## Density of states near the Fermi level and Fermi velocity, calculated for crystals that contain phosphorus

For 12 crystals that contain phosphorus, density of states near the Fermi level and Fermi velocity were calculated with PBE in Quantum ESPRESSO, and the table gives the results. The crystal structures were relaxed beforehand with PBEsol. The mean atomic mass is not a calculated result but follows from the formula.

```
crystal     structure  DOS within 0.2 eV of the Fermi level (states/eV per atom)  mean Fermi velocity (×10⁵ m/s)  mean atomic mass (u)
NiReP    half-Heusler                                                       1.04                           2.146                  92.0
CrP          P6_3/mmc                                                       0.99                           2.260                  41.5
Fe2PI            R-3m                                                       0.93                           2.010                  67.4
RuPbP2            R3m                                                       0.68                           4.487                  92.6
VP          NiAs type                                                       0.61                           2.556                  41.0
MoP            I4_1md                                                       0.59                           4.070                  63.5
CdGeSbP           R3m                                                       0.53                           3.913                  84.4
WP             I4_1md                                                       0.53                           4.816                 107.4
NiP              Cmcm                                                       0.43                           6.391                  44.8
CdPbSbP           R3m                                                       0.39                           4.388                 118.1
GaBSbP           Pmm2                                                       0.31                           8.002                  58.3
TaNbAsP          Imm2                                                       0.14                           3.498                  94.9
```

A higher Fermi velocity tends to go with a lower density of states near the Fermi level, with some exceptions. The tendency fails for WP and TaNbAsP: Fermi velocity 4.816 ×10⁵ m/s against 3.498 ×10⁵ m/s, density of states near the Fermi level 0.53 states/eV per atom against 0.14 states/eV per atom. The crystal with the higher Fermi velocity, WP, has the higher density of states near the Fermi level.

Density of states near the Fermi level values of 0.68 states/eV per atom for RuPbP2 and 0.53 states/eV per atom for CdGeSbP give another exception: the density of states near the Fermi level of RuPbP2 is higher, although its Fermi velocity is higher (4.487 ×10⁵ m/s against 3.913 ×10⁵ m/s). Mean density of states near the Fermi level: 0.41 states/eV per atom for the 3 crystals that contain antimony, 0.66 states/eV per atom for the others. The density of states near the Fermi level is highest for NiReP and lowest for TaNbAsP.